The table below lists 9 films that contain phosphorus with their surface energy and mean nearest-neighbour distance. All values were calculated with SevenNet-0 in SevenNet 0.13.0.

| crystal | crystal structure | film | surface energy (J/m²) | mean nearest-neighbour distance (Å) |
|---|---|---|---|---|
| CdSiP2(11-20) | R3m | 5.9 Å | 0.21 | 2.28 |
| GaP(10-10) | wurtzite | 6.6 Å | 0.62 | 2.32 |
| Al2GaIn2P5(11-20) | R3m | 4.0 Å | 0.52 | 2.36 |
| In3AsPN(100) | Imm2 | 6.0 Å | 0.48 | 2.38 |
| GaIn2P3(100) | I-4m2 | 8.2 Å | 0.55 | 2.46 |
| AlP(11-20) | NiAs type | 10.7 Å | 0.62 | 2.46 |
| GaIn2As2P(11-20) | P3m1 | 6.3 Å | 0.47 | 2.51 |
| In3As2P(110) | C222_1 | 17.1 Å | 0.59 | 2.62 |
| NaLaCd4P4(100) | P2/m | 21.0 Å | 0.32 | 2.68 |

Knowing the surface energy of a crystal here does not tell you much about its mean nearest-neighbour distance. NaLaCd4P4(100) has the largest mean nearest-neighbour distance of all entries (2.68 Å), while CdSiP2(11-20) has the smallest (2.28 Å).